## The maximum shift of a host atom and maximum gap near the Fermi level of lithium interstitials in crystals that contain carbon

Each of the 6 lithium interstitials in crystals that contain carbon below appears with its maximum shift of a host atom and maximum gap near the Fermi level. The values come from calculations with GFN1-xTB in tblite 0.8.0.

| crystal | crystal structure | defect | max. shift of a host atom (Å) | max. gap near the Fermi level (eV) |
|---|---|---|---|---|
| C | diamond | Li interstitial, cell of 33 atoms | 0.111 | 5.8 |
| GeC7 | P-43m | Li interstitial, cell of 33 atoms | 0.176 | 3.6 |
| GeC3 | P-4m2 | Li interstitial, cell of 33 atoms | 0.153 | 2.8 |
| SiC | wurtzite | Li interstitial, −0.75% biaxial strain in the (0001) plane, cell of 49 atoms | 0.098 | 2.2 |
| Si7SnC8 | Pm | Li interstitial, cell of 33 atoms | 0.087 | 2.1 |
| Si4SnC5 | P3m1 | Li interstitial, cell of 31 atoms | 0.089 | 1.6 |

The table shows a tendency for the maximum shift of a host atom to increase along with the maximum gap near the Fermi level. One exception involves the Li interstitial in C and the Li interstitial in GeC7. Although the Li interstitial in C has the larger maximum gap near the Fermi level, with 5.8 eV against 3.6 eV, its maximum shift of a host atom of 0.111 Å is smaller than that of the Li interstitial in GeC7, 0.176 Å.

The maximum gap near the Fermi level ranges from 1.6 eV for the Li interstitial in Si4SnC5 to 5.8 eV for the Li interstitial in C. Averaged over the 3 crystals that contain silicon, the maximum gap near the Fermi level comes to 2.0 eV, compared with 4.1 eV for the rest.